Films with (010) faces: band gap, ionisation energy and electron affinity

Here are 6 films with (010) faces, each with its band gap, ionisation energy and electron affinity as calculated with HLE16 in VASP. Before the calculations, each structure was relaxed with HSE06.

```
crystal             crystal structure    film  band gap (eV)  ionisation energy (eV)  electron affinity (eV)
NiWO4(010)                       P2/c  16.9 Å           0.52                     9.6                     9.1
AlGa2As2P(010)                   Imm2   5.9 Å           1.36                     6.7                     5.3
Al3Ga3Sb2As3P(010)                 Cm  18.4 Å           1.53                     6.1                     4.6
SrZnO2(010)                      Pnma   8.3 Å           2.74                     5.1                     2.4
SrCa4O5(010)                     C2/m   6.8 Å           3.04                     4.4                     1.3
HfO2(010)                        Pnma   9.9 Å           3.95                     9.1                     5.2
```

Where the electron affinity is larger, the band gap is usually smaller. The tendency does not hold for HfO2(010) and SrZnO2(010). With 5.2 eV, HfO2(010) has a larger electron affinity than SrZnO2(010) (2.4 eV), while its band gap, 3.95 eV, is larger than that of SrZnO2(010) (2.74 eV).